**Indium-doped crystals that contain oxygen compared by maximum gap near the Fermi level, change in volume per atom and distance to the site's neighbours**

The values of maximum gap near the Fermi level, change in volume per atom and distance to the site's neighbours in this table are calculated, not measured. They come from r2SCAN runs in VASP 6.6.1 for 18 indium-doped crystals that contain oxygen.

```
crystal    crystal structure                      defect  max. gap near the Fermi level (eV)  change in volume (%)  mean distance to neighbours (Å)
LuAl3O6                   R3  In-doped, cell of 40 atoms                               5.197                  -0.2                            2.191
ZrHfO4                  Pban  In-doped, cell of 24 atoms                               4.436                   1.6                            2.113
ZrO2                  Pca2_1  In-doped, cell of 24 atoms                               4.266                   1.1                            2.238
Ba2TiSnO6              Fm-3m  In-doped, cell of 40 atoms                               3.401                   1.2                            2.158
MgScGaO4                 R3m  In-doped, cell of 28 atoms                               3.310                   3.7                            2.083
BeTeO4                   I-4  In-doped, cell of 30 atoms                               2.985                   8.4                            2.056
SnSiO4               P-42_1m  In-doped, cell of 24 atoms                               2.718                   1.1                            2.107
Na2CdSiO4             C222_1  In-doped, cell of 32 atoms                               2.576                   2.9                            2.036
Mg3ZnO4                 P3m1  In-doped, cell of 32 atoms                               2.302                   2.8                            2.118
HfGeSn2O8               Immm  In-doped, cell of 24 atoms                               2.277                   1.4                            2.137
ZnGeO3                   R3c  In-doped, cell of 40 atoms                               1.992                   3.4                            2.075
TiGeO4                  Cmmm  In-doped, cell of 24 atoms                               1.990                   4.6                            2.114
MgZnO2                P4/mmm  In-doped, cell of 32 atoms                               1.897                   4.2                            2.203
GeSnO4                 I-4m2  In-doped, cell of 30 atoms                               1.834                   0.9                            2.125
AlAgO2                  R-3m  In-doped, cell of 28 atoms                               1.723                   4.5                            2.131
ZnSnO3                   R3c  In-doped, cell of 40 atoms                               1.671                   2.5                            2.099
CoCO3                   R-3c  In-doped, cell of 40 atoms                               1.144                   2.6                            2.159
SrTiO3      cubic perovskite  In-doped, cell of 40 atoms                               0.869                  -0.2                            2.772
```

Of all entries, In-doped LuAl3O6 shows the largest maximum gap near the Fermi level (5.197 eV). The smallest maximum gap near the Fermi level belongs to In-doped SrTiO3 (0.869 eV). In this set, the maximum gap near the Fermi level does not follow the distance to the site's neighbours in any clear way. In-doped LuAl3O6 and In-doped MgZnO2 match closely in distance to the site's neighbours (2.191 Å, 2.203 Å). Their maximum gap near the Fermi level values of 5.197 eV and 1.897 eV do not.